Calculated distance to the site's neighbours and maximum gap near the Fermi level for point defects in crystals that contain strontium

This entry holds the distance to the site's neighbours and maximum gap near the Fermi level of 7 point defects in crystals that contain strontium, as calculated with r2SCAN in the unnamed code.

| crystal | crystal structure | defect | mean distance to neighbours (Å) | max. gap near the Fermi level (eV) |
|---|---|---|---|---|
| Sr2HfSnO6 | C2/m | 4.17% F | 2.27 | 3.50 |
| SrCuSeF | P4/nmm | 12.5% Na | 2.33 | 1.82 |
| Sr2TaAlO6 | Fm-3m | Se-doped, cell of 40 atoms | 2.39 | 3.63 |
| SrAlGaS4 | P4/nbm | Sn-doped, cell of 28 atoms | 2.54 | 2.27 |
| SrTiO3 | cubic perovskite | Sc-doped, cell of 40 atoms | 2.66 | 2.41 |
| SrHfO3 | I4/mcm | Ba-doped, cell of 40 atoms | 2.83 | 4.64 |
| Sr3BPO3 | P6_3/mmc | 12.5% S | 3.32 | 2.37 |

Distance to the site's neighbours and maximum gap near the Fermi level do not appear to be connected in any clear way here.